The table lists 9 crystals that contain molybdenum with their mean nearest-neighbour distance, density and minimum optical phonon frequency. Every value comes from my SevenNet-l3i5 calculations in SevenNet 0.13.0.

```
crystal                mean nearest-neighbour distance (Å)  density (g/cm³)  min. optical phonon at Γ (cm⁻¹)
NbMoSe4 (Cmmm)                                        2.56             6.06                           −84.34
PtMoSe4 (Cmmm)                                        2.53             7.37                           −52.76
NbMoN2 (P-6)                                          2.04             7.90                            72.68
ZrMoSi4 (P2)                                          2.58             5.52                            86.33
Ta2Mo2CN (I-4m2)                                      2.14            12.29                            97.22
MoSi2 (P6_222)                                        2.57             6.21                           111.12
MoSiGe (P4/mmm)                                       2.65             7.45                           114.98
FeNiMo4B4 (C2/m)                                      2.09             8.64                           140.55
CoMoSi (half-Heusler)                                 2.41             7.01                           238.77
```

Ta2Mo2CN comes out on top in density at 12.29 g/cm³, while ZrMoSi4 sits at the bottom with 5.52 g/cm³. I see a general trend: a higher density usually comes with a smaller mean nearest-neighbour distance. I'd point out MoSiGe and NbMoSe4 as a counterexample. MoSiGe has a density of 7.45 g/cm³ and NbMoSe4 one of 6.06 g/cm³, while their mean nearest-neighbour distances are 2.65 Å and 2.56 Å, so the mean nearest-neighbour distance of MoSiGe is larger. The 4 crystals that contain silicon have a mean density of 6.55 g/cm³. For the others it is 8.45 g/cm³. I should explain the minus signs in the phonon table. Each one marks an imaginary frequency, which means the structure would not stay in this form.